We ran PBEsol calculations in Quantum ESPRESSO 7.5 for 9 films with (100) faces. The table shows the resulting ionisation energy and surface energy.

| crystal | crystal structure | film | ionisation energy (eV) | surface energy (J/m²) |
|---|---|---|---|---|
| ZrTiO4(100) | C2/m | 6.1 Å | 7.6 | 0.5 |
| Mg3Br4F2(100) | I4/mmm | 15.4 Å | 7.4 | 0.1 |
| GaAlP2(100) | Pmn2_1 | 3.8 Å | 5.9 | 0.7 |
| GaAlN2(100) | Pca2_1 | 13.6 Å | 5.7 | 2.0 |
| PbCl2(100) | Pnma | 7.5 Å | 5.7 | 0.4 |
| Zn5Se4S(100) | I-4m2 | 5.9 Å | 5.7 | 0.5 |
| Al5As3P2(100) | I-4m2 | 5.9 Å | 5.4 | 0.9 |
| HfO2(100) | P4_2/nmc | 5.4 Å | 4.6 | 1.9 |
| KH2N(100) | P4_2/ncm | 9.9 Å | 3.7 | 0.1 |

Sorting by surface energy does not bring any clear order into the ionisation energy. Averaged over the 3 crystals that contain aluminium, the surface energy is 1.2 J/m². For the rest it is 0.6 J/m².